Here we look at 6 crystals that contain tellurium. Their band gap, effective electron mass and effective hole mass were calculated in CP2K 2026.2 with rev-vdW-DF2, and the table below shows the results. All calculations start from structures that were relaxed with r2SCAN in a previous step. Unlike the other columns, the mean atomic mass was not calculated but simply follows from the formula of each crystal.

| crystal | structure | band gap (eV) | electron mass (mₑ) | hole mass (mₑ) | mean atomic mass (u) |
|---|---|---|---|---|---|
| Zn6Cd6Te2SeS9 | P31m | 0.6 | 0.108 | 0.264 | 70.4 |
| HfGeTe4 | Cmc2_1 | 0.4 | 0.335 | 0.383 | 126.9 |
| ZrGeTe4 | Cmc2_1 | 0.4 | 0.326 | 0.382 | 112.4 |
| Ge3Sn2Te4Se | R3m | 0.4 | 0.302 | 0.379 | 104.5 |
| Zn3Te2Se | P3m1 | 0.4 | 0.080 | 0.203 | 88.4 |
| Zn6Cd6TeSe2S9 | P31m | 0.8 | 0.113 | 0.288 | 68.4 |

The effective electron mass is largest for HfGeTe4, at 0.335 mₑ, and smallest for Zn3Te2Se, at 0.080 mₑ. Every crystal occupies the same position whether you rank the table by effective hole mass or by effective electron mass. Averaged over the 3 crystals that contain germanium, the effective electron mass comes to 0.321 mₑ, compared with 0.100 mₑ for the rest of the table.